# Crystals of four elements: effective electron mass and band gap

The following table collects calculated values of the effective electron mass and band gap for 12 crystals of four elements. Each value was obtained with mBJ, as implemented in VASP. Before these calculations, all structures were relaxed with PBE.

```
crystal    structure  electron mass (mₑ)  band gap (eV)
TaNbAg2O6        R-3               0.589            1.7
BaSrZr2O6      I-42m               0.800            4.4
ZnPbTeSe        P3m1               0.411            1.4
AlGa2BAs4         Pm               0.242            1.1
Zr2HfSiO8       Cmm2               1.226            3.8
ZrAl2PbO6      I-42m               1.152            2.6
ZrSi2GeO8         Pm               0.872            2.7
LiMg6InO8     P4/mmm               0.501            3.9
Na4SeSO8        F222               1.504            6.6
Li3PSe2S2       Fmm2               1.347            3.1
BaSrTi2O6       Amm2               0.985            3.0
AlBPN           P3m1               0.308            2.3
```

In general, the band gap rises with the effective electron mass, though not in every case. The tendency does not hold for ZrAl2PbO6 and LiMg6InO8. Of the two, ZrAl2PbO6 has the larger effective electron mass, at 1.152 mₑ compared with 0.501 mₑ. Its band gap, however, is smaller: 2.6 eV compared with 3.9 eV. The tendency is broken once more by Li3PSe2S2 in comparison with BaSrZr2O6. Of the two, Li3PSe2S2 shows the larger effective electron mass, 1.347 mₑ as opposed to 0.800 mₑ. Its band gap of 3.1 eV is smaller than that of BaSrZr2O6, which is 4.4 eV.